Results for crystals of three elements: minimum direct gap, effective hole mass and effective electron mass

For 14 crystals of three elements, the minimum direct gap, effective hole mass and effective electron mass were calculated with PBE+D3, using Quantum ESPRESSO. The results are collected in the following table. All structures used here had first been relaxed with PBEsol. The mean atomic mass was derived from the formula of each crystal rather than from the calculations.

```
crystal,structure,mean atomic mass (u),minimum direct gap (eV),hole mass (mₑ),electron mass (mₑ)
AlAgCl4,P-42c,46,3.7,1.652,0.4
KNa2Cl3,Immm,32,5.0,1.491,0.4
RbInH4,I-4m2,34,3.4,0.876,0.4
InAlN2,Cm,42,1.1,0.476,0.2
Mg6Te5Se,Cm,72,2.3,0.443,0.2
AlBP2,R3m,25,1.5,0.350,0.3
Li5PO,F-43m,12,0.7,0.338,0.2
Cd5SeS4,R3m,77,0.7,0.320,0.1
Al2AsP,R3m,40,2.2,0.285,0.3
Li5SbO,F-43m,25,0.8,0.263,0.1
AlInP2,R3m,51,1.6,0.258,0.3
Li5AsO,F-43m,18,0.5,0.223,0.1
Zn6Te5Se,Cm,92,1.2,0.199,0.1
Al3Sb2As,P3m1,67,0.4,0.186,0.1
```

In most cases, a crystal with a larger effective hole mass than another also had a larger effective electron mass. This did not hold for InAlN2 and Al2AsP. The effective hole mass of InAlN2 was larger (0.476 mₑ against 0.285 mₑ), while its effective electron mass was smaller (0.2 mₑ against 0.3 mₑ). The tendency was likewise broken by Mg6Te5Se when set beside AlInP2. Its effective hole mass was larger, 0.443 mₑ as opposed to 0.258 mₑ for AlInP2, while its effective electron mass was smaller, 0.2 mₑ as opposed to 0.3 mₑ.